The following table holds results for 15 crystals of space group Imm2 that contain oxygen, namely their volume per atom and density. These were computed with SevenNet-0 in SevenNet 0.13.0. The mean atomic mass is taken from the formula of each crystal and does not come from the calculations.

| crystal | mean atomic mass (u) | volume per atom (Å³) | density (g/cm³) |
|---|---|---|---|
| ZrTi2GeO8 | 32.30 | 11.1 | 4.8 |
| SrZrAl2O6 | 32.88 | 10.6 | 5.2 |
| LaScAl2O6 | 33.38 | 10.5 | 5.3 |
| TiRuGe2O8 | 35.18 | 10.3 | 5.6 |
| BaCaTi2O6 | 36.91 | 12.9 | 4.8 |
| ScGaCu2O4 | 38.22 | 12.3 | 5.2 |
| BaAl2SnO6 | 40.60 | 11.5 | 5.9 |
| SrHfTi2O6 | 45.78 | 12.0 | 6.3 |
| Hf2TiVO8 | 48.65 | 11.7 | 6.9 |
| ScTa2FeO8 | 49.22 | 11.8 | 6.9 |
| MgCd2O3 | 49.52 | 15.3 | 5.4 |
| Sr2CdWO6 | 56.75 | 14.7 | 6.4 |
| SrRu2PbO6 | 59.30 | 12.6 | 7.8 |
| AlBi3O6 | 74.99 | 14.8 | 8.4 |
| CdWPb2O6 | 80.66 | 15.6 | 8.6 |

The mean atomic mass mostly follows the volume per atom, so that a larger volume per atom tends to come with a higher mean atomic mass. Hf2TiVO8 and BaCaTi2O6 are one counterexample. The volume per atom of BaCaTi2O6 (12.9 Å³) is larger than that of Hf2TiVO8 (11.7 Å³), but the mean atomic mass of BaCaTi2O6 (36.91 u) is lower than that of Hf2TiVO8 (48.65 u). Taken together, the 3 crystals in the table that contain cadmium have a mean volume per atom of 15.2 Å³. For the other crystals, the mean is 11.8 Å³. The largest volume per atom in the table belongs to CdWPb2O6 (15.6 Å³), and the smallest to TiRuGe2O8 (10.3 Å³).